Here you find 20 films that contain titanium with their work function and density of states near the Fermi level, all calculated with PBE using CP2K 2026.2.

\begin{tabular}{lrrrr}
\hline
crystal & crystal structure & film & work function (eV) & DOS within 0.2 eV of the Fermi level (states/eV per atom) \\
\hline
HfTiSi2(010) & Pmc2\_1 & 15.4 Å & 4.0 & 0.62 \\
Ti3WCN(010) & Imm2 & 4.3 Å & 3.5 & 0.75 \\
Ti3CN2(001) & Immm & 9.1 Å & 3.0 & 0.50 \\
Ti2SeS(100) & Imm2 & 8.4 Å & 3.8 & 0.80 \\
HfTiSiC(010) & Pmc2\_1 & 4.8 Å & 4.2 & 0.85 \\
ZrTiSi2Ge2(100) & C2 & 8.8 Å & 4.1 & 0.51 \\
Ti3Se4(0001) & P6\_3/m & 3.6 Å & 4.7 & 0.85 \\
TiVS2(010) & – & 12 Å, Ti at the surface & 2.8 & 0.70 \\
TiN(110) & – & 8 Å, Ti at the surface & 3.0 & 0.51 \\
Zr2Ti3N5(100) & C2/m & 9.0 Å & 3.6 & 0.52 \\
Ti2C(11-20) & R-3m & 6.2 Å & 2.9 & 1.23 \\
TiAl3CuPt(010) & Amm2 & 7.4 Å & 4.0 & 0.64 \\
HfTi2Ni3(100) & – & 8 Å, Hf at the surface & 2.9 & 0.80 \\
Ti3Ta2NbC6(100) & C2/m & 14.0 Å & 4.0 & 0.36 \\
TiRuO4(010) & Cmmm & 6.7 Å & 5.8 & 0.50 \\
TiNbO4(100) & I-4m2 & 5.9 Å & 3.8 & 0.33 \\
TiCoSi(100) & Pnma & 9.2 Å & 4.8 & 0.83 \\
HfTi4N5(001) & Immm & 15.3 Å & 3.0 & 0.47 \\
TiAl4Cu(100) & P4/nmm & 8.1 Å & 3.8 & 0.51 \\
TiNiSi2(100) & – & 8 Å, Ti at the surface & 4.4 & 0.47 \\
\hline
\end{tabular}

The work function ranges from 2.8 eV for TiVS2(010) up to 5.8 eV for TiRuO4(010). I find no clear connection between work function and density of states near the Fermi level among these crystals.